Each row below is one of 12 crystals that contain calcium, with its density and density of states near the Fermi level as calculated by SIESTA using PW91.

```
crystal,density (g/cm³),DOS within 0.2 eV of the Fermi level (states/eV per atom)
CaIn (CsCl type),4.4,0.49
Ca3GeAs (Pm-3m),2.7,0.93
CaPd5 (P6/mmm),8.6,0.93
Ca2LiInO4 (P4/mmm),4.1,0.14
Ca2LiGaO4 (P4/mmm),3.7,0.21
CaMoO3 (cubic perovskite),4.9,0.37
CaCu5 (P6/mmm),6.5,0.42
Ca3GeN (Pm-3m),3.1,0.75
Sr2CaN2 (I4/mmm),3.6,0.64
Ca3GeP (Pm-3m),2.4,0.92
CaMnBi2 (P4/nmm),7.7,0.69
CaPt5 (P6/mmm),15.1,0.64
```

Along Ca3GeN 0.75 states/eV per atom, Ca3GeP 0.92 states/eV per atom, Ca3GeAs 0.93 states/eV per atom, where one element descends its group, the density of states near the Fermi level climbs steadily from one member to the next. The density does not follow the density of states near the Fermi level in any obvious pattern within this set. If you split the table, the 3 crystals that contain oxygen come to a mean density of states near the Fermi level of 0.24 states/eV per atom, compared with 0.71 states/eV per atom for the rest.

With PW91, calculated volumes are usually a bit larger than measured ones, and densities a bit smaller as a result.